Calculations with r2SCAN+rVV10 in VASP give the band gaps for the 10 crystals that contain yttrium in the table below. We did not relax the structures with the same method: that step had already been done with PBE. The mean atomic mass column is read off the formula of each crystal and was not calculated.

| crystal | band gap (eV) | mean atomic mass (u) |
|---|---|---|
| YAl3N4 (Cmmm) | 2.2 | 28 |
| YAlO3 (P6_3/mmc) | 4.2 | 33 |
| YHO (P4/nmm) | 2.4 | 35 |
| YGa3N4 (Cmmm) | 0.0 | 44 |
| Y2O3 (R-3m) | 2.1 | 45 |
| Y2O3 (Ia-3) | 4.5 | 45 |
| YGaN2 (P3m1) | 1.4 | 47 |
| YS (rock salt) | 0.0 | 60 |
| YZn4Au (P6/mmm) | 0.0 | 91 |
| YRe2SiC (Cmcm) | 0.0 | 100 |

The mean band gap is 3.3 eV for the 4 crystals that contain oxygen and 0.6 eV for all the others. Crystals with a larger band gap mostly have a lower mean atomic mass. Y2O3 (Ia-3) and YAl3N4 go against the tendency. Although the band gap of Y2O3 (Ia-3) is larger (4.5 eV versus 2.2 eV), its mean atomic mass is higher than that of YAl3N4 (45 u versus 28 u).